# Crystals that contain copper: calculated bulk modulus, phonon-limited resistivity at 300 K and transverse speed of sound

For 15 crystals that contain copper we collect here the bulk modulus, phonon-limited resistivity at 300 K and transverse speed of sound, obtained from calculations with PBEsol in the unnamed plane-wave code.

\begin{tabular}{lrrrr}
\hline
crystal & structure & bulk modulus (GPa) & resistivity from phonons at 300 K (μΩ cm) & transverse speed of sound (km/s) \\
\hline
Al3NiCu & P3m1 & 130 & 4.9 & 4.26 \\
Al4Ni3Cu & Cmmm & 163 & 6.5 & 3.58 \\
GaCuAg & P3m1 & 114 & 8.6 & 1.75 \\
AlCuRh2 & Pmm2 & 214 & 10.2 & 3.10 \\
TaAlCuAg & P4mm & 156 & 10.6 & 2.58 \\
SrCuAgGe2 & I-4m2 & 77 & 11.7 & 2.38 \\
CuIr3 & P-6m2 & 315 & 14.5 & 2.64 \\
CuAgGe2 & P-3m1 & 94 & 15.9 & 1.90 \\
ZrAlCu2 & Heusler & 142 & 18.0 & 2.74 \\
LaCu2 & P6/mmm & 76 & 18.1 & 1.64 \\
AlCu2Mo3 & P4/mmm & 212 & 18.8 & 2.57 \\
TiCu4Ir & F-43m & 206 & 42.6 & 2.60 \\
Ti3Cu & Pm-3n & 133 & 51.7 & 3.22 \\
AlCuRu2 & I-4m2 & 229 & 62.9 & 2.75 \\
Ti2Al2NiCu2Pt & P-4m2 & 172 & 64.7 & 2.58 \\
\hline
\end{tabular}

In this set, no crystal exceeds Ti2Al2NiCu2Pt in phonon-limited resistivity at 300 K (64.7 μΩ cm), and none falls below Al3NiCu (4.9 μΩ cm). The phonon-limited resistivity at 300 K does not follow the bulk modulus in any recognisable way across this set. For the 3 crystals that contain titanium, the phonon-limited resistivity at 300 K averages 53.0 μΩ cm. The other crystals in the table average 16.7 μΩ cm.